The table lists density of states near the Fermi level, surface energy, work function and mean nearest-neighbour distance for 8 films with (10-10) faces that contain germanium, all calculated at the PBEsol level with the unnamed plane-wave code.

```json
[
  {"crystal": "Fe2Co3Ge(10-10)", "crystal structure": "P-3m1", "film": "10.3 Å", "DOS within 0.2 eV of the Fermi level (states/eV per atom)": 0.7, "surface energy (J/m²)": 2.397, "work function (eV)": 4.55, "mean nearest-neighbour distance (Å)": 2.356},
  {"crystal": "Ni6Ge2P(10-10)", "crystal structure": "P-62m", "film": "10.6 Å", "DOS within 0.2 eV of the Fermi level (states/eV per atom)": 0.4, "surface energy (J/m²)": 1.873, "work function (eV)": 4.87, "mean nearest-neighbour distance (Å)": 2.264},
  {"crystal": "Zr6GeBi2(10-10)", "crystal structure": "P-62m", "film": "19.8 Å", "DOS within 0.2 eV of the Fermi level (states/eV per atom)": 0.7, "surface energy (J/m²)": 1.407, "work function (eV)": 3.80, "mean nearest-neighbour distance (Å)": 2.830},
  {"crystal": "HfMnGe(10-10)", "crystal structure": "P-62m", "film": "17.0 Å", "DOS within 0.2 eV of the Fermi level (states/eV per atom)": 0.9, "surface energy (J/m²)": 2.446, "work function (eV)": 3.83, "mean nearest-neighbour distance (Å)": 2.542},
  {"crystal": "GeSn2C(10-10)", "crystal structure": "P6_3mc", "film": "10.1 Å", "DOS within 0.2 eV of the Fermi level (states/eV per atom)": 0.5, "surface energy (J/m²)": 0.601, "work function (eV)": 4.55, "mean nearest-neighbour distance (Å)": 2.308},
  {"crystal": "Zr3Ti3SiGe2(10-10)", "crystal structure": "P-62m", "film": "6.1 Å", "DOS within 0.2 eV of the Fermi level (states/eV per atom)": 1.3, "surface energy (J/m²)": 2.372, "work function (eV)": 3.67, "mean nearest-neighbour distance (Å)": 2.619},
  {"crystal": "Cu3Ge(10-10)", "crystal structure": "P6_3/mmc", "film": "13.6 Å", "DOS within 0.2 eV of the Fermi level (states/eV per atom)": 0.3, "surface energy (J/m²)": 1.213, "work function (eV)": 4.69, "mean nearest-neighbour distance (Å)": 2.526},
  {"crystal": "ScAgGe(10-10)", "crystal structure": "P-62m", "film": "9.8 Å", "DOS within 0.2 eV of the Fermi level (states/eV per atom)": 0.6, "surface energy (J/m²)": 1.630, "work function (eV)": 4.39, "mean nearest-neighbour distance (Å)": 2.670}
]
```

At 2.830 Å, the mean nearest-neighbour distance of Zr6GeBi2(10-10) is the largest in the set, while Ni6Ge2P(10-10) sits at the bottom with 2.264 Å. Sorting by mean nearest-neighbour distance puts the crystals roughly, but not strictly, in order of falling work function.

Not every pair fits. Cu3Ge(10-10) has 2.526 Å for the mean nearest-neighbour distance and GeSn2C(10-10) has 2.308 Å, but the work function of Cu3Ge(10-10) (4.69 eV) is larger than that of GeSn2C(10-10) (4.55 eV). HfMnGe(10-10) and Cu3Ge(10-10) have nearly the same mean nearest-neighbour distance (2.542 Å and 2.526 Å) but clearly different work functions: 3.83 eV and 4.69 eV.